This table holds volume per atom and density of states near the Fermi level of 13 crystals of space group R32. None of it is measured. I calculated everything with PBEsol in SIESTA. Unlike the other columns, the mean atomic mass needs no calculation. The formula gives it.

```
crystal    volume per atom (Å³)  DOS within 0.2 eV of the Fermi level (states/eV per atom)  mean atomic mass (u)
GaAg3O3                  14.348                                                        0.6                 63.05
Ag5Sb                    18.271                                                        0.3                110.19
AgAu5                    17.228                                                        0.3                182.12
LaRu2BiO6                12.137                                                        0.7                 64.60
Pb5As                    28.665                                                        0.5                185.15
LaTi2BiO6                12.099                                                        0.4                 53.96
InCu5                    12.940                                                        0.3                 72.09
LaV2BiO6                 11.732                                                        0.6                 54.58
Ni3S2                    12.932                                                        0.4                 48.04
Pb5P                     27.905                                                        0.5                177.83
Au5Pd                    16.822                                                        0.3                181.88
Ni3Se2                   14.817                                                        0.4                 66.80
GaCu3O3                  11.244                                                        0.8                 44.05
```

The volume per atom ranges from 11.244 Å³ for GaCu3O3 to 28.665 Å³ for Pb5As. Crystals with a higher mean atomic mass mostly have a larger volume per atom too. Compare AgAu5 and Pb5P. The mean atomic mass of AgAu5 is higher (182.12 u against 177.83 u), but its volume per atom, 17.228 Å³, is smaller than that of Pb5P, 27.905 Å³.